Calculated density, longitudinal speed of sound, Poisson's ratio and bulk modulus for crystals of three elements

Below are the density, longitudinal speed of sound, Poisson's ratio and bulk modulus of 15 crystals of three elements, all calculated with PET-MAD-S 1.6 using UPET.

```
crystal,density (g/cm³),longitudinal speed of sound (km/s),Poisson's ratio,bulk modulus (GPa)
GePb5C4 (Imm2),9.10,3.7,0.2616,71.00
Nb5CN4 (R-3m),8.05,7.0,0.3521,271.99
Ru2SiGe (P-3m1),9.67,6.2,0.2658,214.15
Mg3BiH3 (Pm-3m),3.11,4.7,0.2726,40.49
PbTiO3 (cubic perovskite),8.27,6.1,0.2684,175.98
Ga3InSb4 (P-43m),5.53,3.8,0.2628,45.63
GePbC2 (P3m1),8.35,5.4,0.2292,131.27
Ge2Sn3C (Cm),5.92,4.3,0.2833,65.30
TaNb5Bi6 (Cm),11.42,4.3,0.2792,122.73
Al3Ga2As5 (R3m),4.32,5.3,0.2508,66.81
Ca3PI3 (Pm-3m),3.75,4.1,0.2265,32.95
Ga2CdS4 (Ama2),3.93,4.2,0.2915,42.73
Zr2TiZn (P4/mmm),6.27,4.5,0.3760,93.28
AlGaMo6 (Pm-3),9.21,6.1,0.2319,182.52
Ca4SO3 (Pm-3m),3.02,7.7,0.2023,89.15
```

The bulk modulus and the density tend to move together in this set: crystals with a higher bulk modulus usually have a higher density. Nb5CN4 does not follow this: its bulk modulus is higher than that of TaNb5Bi6 (271.99 GPa against 122.73 GPa), yet its density is lower (8.05 g/cm³ against 11.42 g/cm³).